### Calculated effective hole mass and band gap for crystals of three elements

The following effective hole mass and band gap of 7 crystals of three elements were calculated with VASP at the mBJ level. Before these calculations, all structures had been relaxed with r2SCAN+D3(BJ).

| crystal | hole mass (mₑ) | band gap (eV) |
|---|---|---|
| MgSnO2 (P4mm) | 1.93 | 2.552 |
| ThSe2S (Pm) | 1.69 | 1.703 |
| Th2SeS5 (Pm) | 1.61 | 2.214 |
| Th2Se3S3 (Pm) | 1.42 | 2.200 |
| Al4Se3S (P3m1) | 0.72 | 1.974 |
| InSbSe3 (R3m) | 0.62 | 0.865 |
| In2Se2S (P-3m1) | 0.45 | 0.995 |

Crystals with a larger band gap mostly have a larger effective hole mass as well, though not without exception. Th2Se3S3 and ThSe2S go against this tendency: Th2Se3S3 has the larger band gap (2.200 eV against 1.703 eV), yet its effective hole mass is smaller (1.42 mₑ against 1.69 mₑ). Among these crystals, the largest band gap belongs to MgSnO2 and the smallest band gap to InSbSe3.